### Computed substitution energy, change in volume per atom and distance to the site's neighbours of bismuth-doped crystals

All values in the table come from PET-OMAD-S calculations in UPET, and they cover the substitution energy, change in volume per atom and distance to the site's neighbours of 9 bismuth-doped crystals.

| crystal | crystal structure | defect | substitution energy (eV) | change in volume (%) | mean distance to neighbours (Å) |
|---|---|---|---|---|---|
| ZrTiSi2 | Pmn2_1 | Bi-doped, cell of 32 atoms | 2.9 | 2.797 | 2.7996 |
| Si2Ge3C | P3m1 | Bi-doped, cell of 24 atoms | 1.7 | 3.557 | 2.6071 |
| Li2Mg3As2Se | P4/mmm | Bi-doped, cell of 32 atoms | 3.3 | 2.938 | 2.7914 |
| SnSb | rock salt | Bi-doped, cell of 32 atoms | 0.2 | 0.752 | 3.0961 |
| NiPdSiGe | Pm | Bi-doped, cell of 32 atoms | 1.3 | 2.906 | 2.7629 |
| AuSb2 | Pa-3 | Bi-doped, cell of 24 atoms | 0.1 | 0.673 | 2.8770 |
| CdSbS2Br | C2/m | Bi-doped, cell of 30 atoms | 0.7 | 2.414 | 2.8244 |
| YAl2Ge2 | P-3m1 | Bi-doped, cell of 30 atoms | 1.4 | 2.864 | 2.7813 |
| Si3Ge6Sn | R3m | Bi-doped, cell of 30 atoms | 1.1 | 2.707 | 2.7211 |

Crystals with a higher substitution energy mostly have a larger change in volume per atom as well, though not in every case. Against this, Bi-doped ZrTiSi2 has a higher substitution energy than Bi-doped NiPdSiGe (2.9 eV against 1.3 eV), while its change in volume per atom is smaller: 2.797 % against 2.906 %.

The 3 crystals that contain antimony have a mean substitution energy of 0.3 eV, and the others one of 1.9 eV. In terms of substitution energy, the range runs from 0.1 eV for Bi-doped AuSb2 up to 3.3 eV for Bi-doped Li2Mg3As2Se.

These are neutral defects. The energies assume the atoms are exchanged with the pure elements.